Table contents: mean nearest-neighbour distance, density and formation energy of 15 crystals that contain tantalum, from r2SCAN+rVV10 calculations performed with VASP 6.6.1. Unlike the other columns, the mean atomic mass follows from the chemical formula rather than from calculation.

| crystal | structure | mean nearest-neighbour distance (Å) | mean atomic mass (u) | density (g/cm³) | formation energy (eV/atom) |
|---|---|---|---|---|---|
| Li2TaNbO6 | C2 | 1.99 | 38 | 5.48 | -2.88 |
| TaPtS4 | P2/m | 2.43 | 84 | 6.97 | -0.76 |
| Ba2TiTaO6 | Fm-3m | 2.19 | 60 | 7.53 | -3.44 |
| Ba2HfTaO6 | Fm-3m | 2.21 | 73 | 8.68 | -3.52 |
| TaPtTe4 | P2/m | 2.73 | 148 | 8.82 | -0.29 |
| TaW3Se8 | P-6m2 | 2.55 | 114 | 8.93 | -0.67 |
| Zr2TaNbN4 | Pmm2 | 2.23 | 64 | 9.40 | -1.67 |
| TaRuP2 | Pmm2 | 2.45 | 86 | 9.87 | -0.66 |
| TaCrC2 | P-6 | 2.02 | 64 | 10.14 | 0.16 |
| TaNb2WC2 | P3m1 | 2.17 | 96 | 11.69 | -0.48 |
| Ta2VN3 | P-6 | 2.05 | 76 | 11.81 | -1.34 |
| TaN | zinc blende | 2.05 | 97 | 12.21 | -0.89 |
| Ta2Cu | P4/mmm | 2.58 | 142 | 13.32 | 0.70 |
| TaWMo | P3m1 | 2.75 | 154 | 15.58 | -0.10 |
| TaPt | CsCl type | 2.79 | 188 | 18.64 | -0.30 |

The mean nearest-neighbour distance of TaPt, 2.79 Å, is the maximum of the set. The minimum, 1.99 Å, belongs to Li2TaNbO6. The data show a general trend of mean nearest-neighbour distance rising with mean atomic mass. Compared with Zr2TaNbN4, TaN has a higher mean atomic mass (97 u against 64 u), while its mean nearest-neighbour distance is smaller (2.05 Å against 2.23 Å). A further deviation occurs for Ta2VN3 and Ba2TiTaO6. With mean atomic mass values of 76 u and 60 u, Ta2VN3 has the higher mean atomic mass, yet its mean nearest-neighbour distance (2.05 Å) is smaller than that of Ba2TiTaO6 (2.19 Å).